Below are Drude plasma energy, c-axis product of resistivity and mean free path and density of 8 crystals that contain nickel. The values come from PBEsol calculations run in VASP 6.6.1.

| crystal | structure | Drude plasma energy (eV) | c-axis product of resistivity and mean free path (×10⁻¹⁶ Ω m²) | density (g/cm³) |
|---|---|---|---|---|
| NiPtGe | P4/nmm | 3.5 | 35.873 | 13.5 |
| NiPdGe | P4/nmm | 3.3 | 31.877 | 9.9 |
| NiPtSi2 | P4mm | 4.7 | 13.000 | 10.0 |
| Al3FeNi2 | P-3m1 | 4.5 | 11.600 | 6.1 |
| NiCu3 | P-6m2 | 6.4 | 11.327 | 9.4 |
| NiCu2Ag | I4/mmm | 5.9 | 7.839 | 9.8 |
| CoNiPd2 | P-6m2 | 5.9 | 7.794 | 10.8 |
| Ni2Pd | P-3m1 | 6.5 | 5.453 | 10.3 |

No clear link between Drude plasma energy and density appears in these data. NiPtGe has the highest density, 13.5 g/cm³. Al3FeNi2 has the lowest, 6.1 g/cm³.